This table holds elastic constant C11 and mean nearest-neighbour distance for 15 crystals that contain tin, all calculated in UPET 0.3.1 at the PET-OMat-S level.

```
crystal     structure  C11 (GPa)  mean nearest-neighbour distance (Å)
Co6GeSnC2      P4/mmm      323.9                               2.0440
Ge4SnPb          P3m1       80.1                               2.6125
MnPd2Sn       Heusler      124.5                               2.7809
ScFe5Sn2C2     I4/mmm      236.1                               2.1280
Mn5Sn3       P6_3/mcm      107.9                               2.6639
CuAuSn2          P3m1       93.8                               2.6898
VNi2Sn        Heusler      154.0                               2.6155
AgPd2Sn2         P3m1      135.3                               2.7414
GeSn2C            R3m       95.9                               2.3472
Ti4ZnSnC2       P-6m2      252.3                               2.3247
Ni2AgSn         F-43m      115.7                               2.6913
GeSnC3            R3m      163.1                               1.8254
InAuSn2       Heusler       42.7                               3.1856
In4Au3Sn2        P3m1       64.7                               2.8968
CaCdSn2        P4/mmm       69.7                               3.3286
```

As a rule, the mean nearest-neighbour distance is smaller in crystals whose elastic constant C11 is higher. Compare MnPd2Sn and Ge4SnPb: elastic constant C11 is 124.5 GPa and 80.1 GPa, mean nearest-neighbour distance is 2.7809 Å and 2.6125 Å. So MnPd2Sn has the higher elastic constant C11 but the larger mean nearest-neighbour distance. A further case runs against the trend. GeSn2C has an elastic constant C11 of 95.9 GPa and a mean nearest-neighbour distance of 2.3472 Å, while AgPd2Sn2 has 135.3 GPa and 2.7414 Å, so AgPd2Sn2 has the higher elastic constant C11 of the two, yet its mean nearest-neighbour distance is larger. Mean nearest-neighbour distance is largest for CaCdSn2, at 3.3286 Å, and smallest for GeSnC3, at 1.8254 Å.